# Results for sulfur-doped crystals: maximum gap near the Fermi level and distance to the site's neighbours

Calculations with GFN1-xTB in tblite 0.8.0 were made for 10 sulfur-doped crystals, and the maximum gap near the Fermi level and distance to the site's neighbours obtained from them are listed below.

| crystal | crystal structure | defect | max. gap near the Fermi level (eV) | mean distance to neighbours (Å) |
|---|---|---|---|---|
| BN | I-4m2 | S-doped, −2% biaxial strain in the (001) plane, cell of 32 atoms | 7.1 | 1.750 |
| B3PN2 | Cm | S-doped, cell of 36 atoms | 1.7 | 1.919 |
| B2PN | Cm | S-doped, cell of 24 atoms | 0.9 | 1.982 |
| B3As2P | Imm2 | S-doped, cell of 30 atoms | 1.7 | 2.002 |
| BAs | zinc blende | S-doped, cell of 32 atoms | 1.4 | 2.010 |
| B6AsP5 | Cm | S-doped, cell of 36 atoms | 2.0 | 2.016 |
| B3AsP2 | Imm2 | S-doped, cell of 30 atoms | 1.9 | 2.023 |
| BP | zinc blende | S-doped, cell of 32 atoms | 2.2 | 2.027 |
| PtSe2 | – | S-doped, sheet, cell of 36 atoms | 1.0 | 2.438 |
| AgCl | rock salt | S-doped, cell of 32 atoms | 1.5 | 2.587 |

- Between the maximum gap near the Fermi level and the distance to the site's neighbours, no clear relation could be made out for these crystals.
- The mean distance to the site's neighbours was 1.884 Å for the 3 crystals that contain nitrogen and 2.158 Å for the others.
- Among the crystals of the table, S-doped AgCl had the largest distance to the site's neighbours, at 2.587 Å, and S-doped BN the smallest, at 1.750 Å.